This table brings together the densities of states near the Fermi level of 14 crystals of space group Amm2. The numbers come from calculations with SCAN in VASP 6.6.1. Before these calculations, all structures had been relaxed with r2SCAN. The mean atomic mass listed for each crystal is fixed by its formula and is not an outcome of the calculations.

| crystal | mean atomic mass (u) | DOS within 0.2 eV of the Fermi level (states/eV per atom) |
|---|---|---|
| IrRu5WMo | 122.2 | 0.81 |
| Y2Re4SiGeC2 | 104.7 | 0.47 |
| In3Cu2Sn | 98.4 | 0.36 |
| Co5IrWMo | 95.8 | 0.50 |
| NbW2CN2 | 83.4 | 0.31 |
| HfTaNbN3 | 82.4 | 0.41 |
| Ti3Ta3Si4 | 79.9 | 0.31 |
| Y2Mg3Ag5 | 79.0 | 0.61 |
| Ti2NiPd3Ge3 | 76.8 | 0.86 |
| Ti2TaPd3Si3 | 75.6 | 0.45 |
| Al3NiPtMo | 71.8 | 0.50 |
| TaVN2 | 65.0 | 0.08 |
| TiTaNbN3 | 60.6 | 0.49 |
| Ti3Mo3Si4 | 54.4 | 0.66 |

The density of states near the Fermi level spans from 0.08 states/eV per atom for TaVN2 up to 0.86 states/eV per atom for Ti2NiPd3Ge3. The mean atomic mass does not follow the density of states near the Fermi level in any obvious way here. Splitting the table helps here: crystals that contain nitrogen (4 of them) average 0.32 states/eV per atom in density of states near the Fermi level, the remaining ones 0.55 states/eV per atom.